Using PBE+rVV10L in VASP, we obtain the net spin moments per atom of 8 crystals of two elements. The table below lists the results. For the structures, we rely on a prior relaxation with PBEsol. The column for mean atomic mass comes from the formula alone and not from the calculations.

| crystal | net moment per atom (μB) | mean atomic mass (u) |
|---|---|---|
| FeW (Cmmm) | 0.000 | 120 |
| TaFe (Cmmm) | 0.000 | 118 |
| V3Te4 (C2/m) | 0.296 | 95 |
| VPd3 (I4/mmm) | 0.112 | 93 |
| FeMo (Cmmm) | 0.000 | 76 |
| Y3Fe2 (P6_3/m) | 0.103 | 76 |
| VFe (Cmmm) | 0.000 | 53 |
| BeCo (CsCl type) | 0.179 | 34 |

Averaged over the 5 crystals that contain iron, the net spin moment per atom is 0.021 μB, compared with 0.196 μB for the rest. The table shows no clear relation between the net spin moment per atom and the mean atomic mass.